Computed values of maximum shift of a host atom, density of states near the Fermi level, outward shift of the neighbours and defect formation energy for point defects in crystals that contain hafnium

Calculations with PBE+D3(BJ) in GPAW yield the maximum shift of a host atom, density of states near the Fermi level, outward shift of the neighbours and defect formation energy of 8 point defects in crystals that contain hafnium, which the table collects.

```
crystal     crystal structure                                                defect  max. shift of a host atom (Å)  DOS within 0.4 eV of the Fermi level (states/eV per atom)  mean outward shift of neighbours (Å)  defect formation energy (eV)
HfTeS2                 P2_1/m                          Te vacancy, cell of 31 atoms                           0.79                                                       0.07                                -0.369                           0.1
HfSnTe2Se2                 Pm  Se vacancy (next to 1 Hf and 2 Sn), cell of 23 atoms                           0.82                                                       0.31                                -0.019                           1.5
HfSiTe                 P4/nmm                   Te-on-Si antisite, cell of 24 atoms                           0.14                                                       0.25                                 0.097                           1.1
HfTiSe2S2                P2/m                   Ti-on-Hf antisite, cell of 24 atoms                           0.09                                                       0.21                                -0.082                           0.8
HfReSe2S2               P-6m2                    S-on-Se antisite, cell of 24 atoms                           0.04                                                       0.41                                -0.034                          -0.7
HfTi4Se10               P-3m1            Se vacancy (site 2 of 5), cell of 44 atoms                           0.33                                                       0.37                                 0.301                           2.4
HfTeS                    P3m1                    S-on-Te antisite, cell of 27 atoms                           0.06                                                       0.19                                -0.045                          -1.3
HfTeSe                   P3m1                   Se-on-Te antisite, cell of 27 atoms                           0.04                                                       0.20                                -0.033                          -0.7
```

In most cases, where the maximum shift of a host atom is larger, the defect formation energy is higher too. Compare the Te vacancy in HfTeS2 and the Te-on-Si antisite in HfSiTe: the first has the larger maximum shift of a host atom, 0.79 Å against 0.14 Å, but its defect formation energy is lower, 0.1 eV against 1.1 eV.